Minimum direct gap, mean nearest-neighbour distance and effective hole mass of crystals of space group C2/c

I run PBEsol calculations in VASP for 10 crystals of space group C2/c, and the table shows the resulting minimum direct gap, mean nearest-neighbour distance and effective hole mass.

| crystal | minimum direct gap (eV) | mean nearest-neighbour distance (Å) | hole mass (mₑ) |
|---|---|---|---|
| AlCuSi2O6 | 2.78 | 1.655 | 4.410 |
| ScCuSi2O6 | 2.94 | 1.677 | 2.829 |
| CaMgSi2O6 | 5.04 | 1.736 | 2.073 |
| AlCuW2O8 | 1.06 | 1.874 | 2.487 |
| Mg3Al2N4 | 2.78 | 1.976 | 0.742 |
| BiSbO4 | 2.76 | 2.020 | 4.300 |
| AlGa2N3 | 1.45 | 2.060 | 0.634 |
| Sc2AlN3 | 1.47 | 2.125 | 0.403 |
| KSbO2 | 1.82 | 2.155 | 1.978 |
| Sc3InN4 | 1.06 | 2.209 | 0.567 |

AlCuSi2O6 has the smallest mean nearest-neighbour distance, 1.655 Å, and Sc3InN4 the largest, 2.209 Å. Crystals with a larger effective hole mass mostly have a smaller mean nearest-neighbour distance, though not without exception. Compare BiSbO4 with CaMgSi2O6. The effective hole mass is 4.300 mₑ for BiSbO4 and 2.073 mₑ for CaMgSi2O6. The mean nearest-neighbour distance is 2.020 Å and 1.736 Å. So BiSbO4 has the larger effective hole mass and yet the larger mean nearest-neighbour distance. Another exception comes from KSbO2 and AlGa2N3. The effective hole mass of KSbO2 is larger, at 1.978 mₑ compared with 0.634 mₑ for AlGa2N3, but KSbO2 still shows a mean nearest-neighbour distance of 2.155 Å, which is larger than the 2.060 Å of AlGa2N3.